Formation energy, band gap and volume per atom for crystals of space group P-31m, as calculated

For 10 crystals of space group P-31m, the table gives the formation energy, band gap and volume per atom. These are calculated values, obtained with r2SCAN+D3(BJ) in the unnamed code.

| crystal | formation energy (eV/atom) | band gap (eV) | volume per atom (Å³) |
|---|---|---|---|
| Li2SnF6 | −3.02 | 6.37 | 10.475 |
| ScSiSe3 | −1.23 | 1.39 | 24.256 |
| ScSiS3 | −1.48 | 1.33 | 21.210 |
| YSiTe3 | −0.92 | 1.14 | 33.207 |
| GeBiTe3 | −0.19 | 0.54 | 34.137 |
| GaGeTe3 | −0.16 | 0.31 | 29.891 |
| Zn2Al7 | 0.03 | 0.00 | 15.405 |
| HfTi2Se6 | −1.37 | 0.00 | 23.000 |
| CaRu2O6 | −1.57 | 0.00 | 12.347 |
| Ti6NO2 | −1.84 | 0.00 | 11.926 |

There is a tendency for the volume per atom and the formation energy to rise together: crystals with a larger volume per atom usually have a higher formation energy. ScSiSe3 and Zn2Al7 go against this. Although ScSiSe3 has the larger volume per atom of the two (24.256 Å³ and 15.405 Å³), its formation energy of −1.23 eV/atom is lower than the 0.03 eV/atom of Zn2Al7. Averaged over the 3 crystals that contain tellurium, the volume per atom is 32.412 Å³, compared with 16.946 Å³ for the remaining crystals.